# Computed data for crystals of space group P2_1 that contain oxygen: band gap and lattice parameter a

For 16 crystals of space group P2_1 that contain oxygen, the table gives the band gap and lattice parameter a as calculated with PBE in the unnamed code. The mean atomic mass follows from the formula and is not a calculated result.

| crystal | mean atomic mass (u) | band gap (eV) | a (Å) |
|---|---|---|---|
| SnCO4 | 32.5 | 1.62 | 4.973 |
| SiGeO4 | 27.5 | 4.00 | 5.077 |
| ZrHfO4 | 55.6 | 3.74 | 5.175 |
| GeSnO4 | 42.6 | 2.37 | 5.232 |
| YTaO4 | 55.6 | 3.21 | 5.199 |
| YNbO4 | 41.0 | 2.91 | 5.249 |
| HfSiN2O | 50.1 | 3.60 | 5.892 |
| Zr2TeSO2 | 62.4 | 1.61 | 5.916 |
| ZrTiO4 | 33.8 | 2.64 | 5.028 |
| ZrSiN2O | 32.7 | 3.14 | 5.935 |
| TiSiN2O | 24.0 | 2.42 | 5.621 |
| ZrSnO4 | 45.7 | 2.94 | 6.419 |
| TiP2O7 | 22.2 | 2.79 | 4.920 |
| SiGeN2O | 28.9 | 3.61 | 5.410 |
| ZrSiO4 | 30.6 | 2.38 | 5.045 |
| TiSnO4 | 38.4 | 2.76 | 5.985 |

No clear relation between lattice parameter a and band gap appears in these data.